**Calculated density and mean nearest-neighbour distance of crystals of space group P4/mmm**

Calculations with rVV10 in VASP were made for 8 crystals of space group P4/mmm, and the density and mean nearest-neighbour distance obtained from them are listed below. No calculation was needed for the mean atomic mass, which was obtained from the formula of each crystal.

| crystal | density (g/cm³) | mean atomic mass (u) | mean nearest-neighbour distance (Å) |
|---|---|---|---|
| Ge2TeS | 5.04 | 76.2 | 2.9283 |
| HfNbN2 | 10.78 | 74.9 | 2.2573 |
| TiNbN2 | 6.68 | 42.2 | 2.1796 |
| FeSi2 | 4.88 | 37.3 | 2.3555 |
| MgCl2 | 1.59 | 31.7 | 2.3845 |
| Al4Ni3Pd | 6.30 | 48.8 | 2.5380 |
| ZrNbN2 | 7.50 | 53.0 | 2.2726 |
| ZnO | 4.69 | 40.7 | 2.0275 |

In most cases, a crystal with a higher density than another also had a higher mean atomic mass. One exception was TiNbN2: its density was higher than that of Ge2TeS (6.68 g/cm³ against 5.04 g/cm³), yet its mean atomic mass, 42.2 u, was lower than the 76.2 u of Ge2TeS. Ge2TeS turned out less dense than TiNbN2 despite its heavier atoms, because they took up more room. The volumes per atom were 25.1 Å³ and 10.5 Å³, and since density is mass over volume per atom, this accounted for the result. The series TiNbN2 6.68 g/cm³, ZrNbN2 7.50 g/cm³, HfNbN2 10.78 g/cm³ showed a steady rise of the density as one element was replaced by the next one down its group. The highest density in the table was that of HfNbN2, 10.78 g/cm³, and the lowest was that of MgCl2, 1.59 g/cm³.